The table covers 13 crystals that contain aluminium. Their minimum direct gap, elastic constant C12 and Debye temperature were obtained from calculations with LDA in CP2K 2026.2.

```
crystal	structure	minimum direct gap (eV)	C12 (GPa)	elastic Debye temperature (K)
AlGa2Sb3	P3m1	0.36	34	275.66
AlGaSbAs	R3m	0.48	39	316.48
AlGa2Sb3	I-4m2	0.50	21	275.77
Al4Bi2SbAs	P-42m	0.59	41	263.48
InAlSb2	P-4m2	0.62	23	241.21
AlSb	wurtzite	1.05	38	292.01
Al2GaAs2P	I-4m2	1.36	30	407.29
Sc2AlN3	P-3m1	1.69	129	933.42
AlSb	zinc blende	1.73	41	295.26
Al3As2P	I-4m2	1.79	31	434.75
Al4As3P	R3m	2.08	48	423.82
InAlN2	R-3m	2.18	141	684.82
AlN	zinc blende	4.61	156	942.81
```

Where the minimum direct gap is larger, the Debye temperature is usually higher too. InAlSb2 and AlGaSbAs do not follow this: InAlSb2 has the larger minimum direct gap (0.62 eV against 0.48 eV), but its Debye temperature is lower (241.21 K against 316.48 K). Of all entries, the Debye temperature is highest for AlN, at 942.81 K, and lowest for InAlSb2, at 241.21 K. The mean Debye temperature is 853.68 K for the 3 crystals that contain nitrogen and 322.57 K for all others.